The band gaps of crystals that contain magnesium

The table below lists the band gaps of 10 crystals that contain magnesium, which we calculate with LDA (VWN) in FLEUR MaX-R8.1. For the structures, we rely on a prior relaxation with PBEsol. The column for mean atomic mass comes from the formula alone and not from the calculations.

```
crystal     structure  mean atomic mass (u)  band gap (eV)
LiMg           P4/mmm                  15.6           0.00
LiMg            P-3m1                  15.6           0.00
Mg3ZnS4          Cmmm                  33.3           1.06
Mg2CdO3          Immm                  34.8           1.69
GdMg2Ni9         R-3m                  61.2           0.00
KMgSb          P4/nmm                  61.7           1.21
MgCd2Se3         P3m1                  81.0           0.82
MgPb2SeS2       P-3m1                  97.0           0.21
MgTl        CsCl type                 114.3           0.00
MgAu2Sn2Pb        R3m                 143.8           0.00
```

In this table, the mean atomic mass does not follow the band gap in any clear way.